For 15 crystals of three elements the table gives formation energy and volume per atom. The numbers were calculated with MACE-MPA-0, run in MACE.

| crystal | structure | formation energy (eV/atom) | volume per atom (Å³) |
|---|---|---|---|
| TiZnO3 | R3c | -2.510 | 10.663 |
| Ge2Sn3O10 | Cmmm | -1.777 | 11.383 |
| Cr3Fe3Ge2 | P-6m2 | -0.011 | 11.753 |
| Mn3AlCo4 | Im-3m | -0.197 | 11.787 |
| FeWSi2 | Amm2 | -0.066 | 13.005 |
| TaWC | C2/m | -0.352 | 13.129 |
| NbWSi4 | Cmmm | -0.417 | 13.892 |
| Ti3AlC | Pm-3m | -0.622 | 14.326 |
| LaLuO3 | I4/mcm | -3.615 | 14.593 |
| SrCaO2 | Pnma | -2.875 | 16.267 |
| ZrHf3Si4 | Pc | -0.860 | 17.155 |
| Rh3Pb2S2 | R-3m | -0.392 | 19.415 |
| SmGa3Ag | I-4m2 | -0.471 | 19.904 |
| GaB3Sb4 | P-43m | 0.329 | 20.812 |
| Mg4Se3S | Cm | -1.297 | 26.227 |

The highest formation energy belongs to GaB3Sb4, at 0.329 eV/atom, and the lowest formation energy to LaLuO3, at -3.615 eV/atom. There is no clear pattern between volume per atom and formation energy across these crystals. With volume per atom values of 14.326 Å³ and 14.593 Å³, Ti3AlC and LaLuO3 are close. Their formation energies, -0.622 eV/atom and -3.615 eV/atom, are far apart.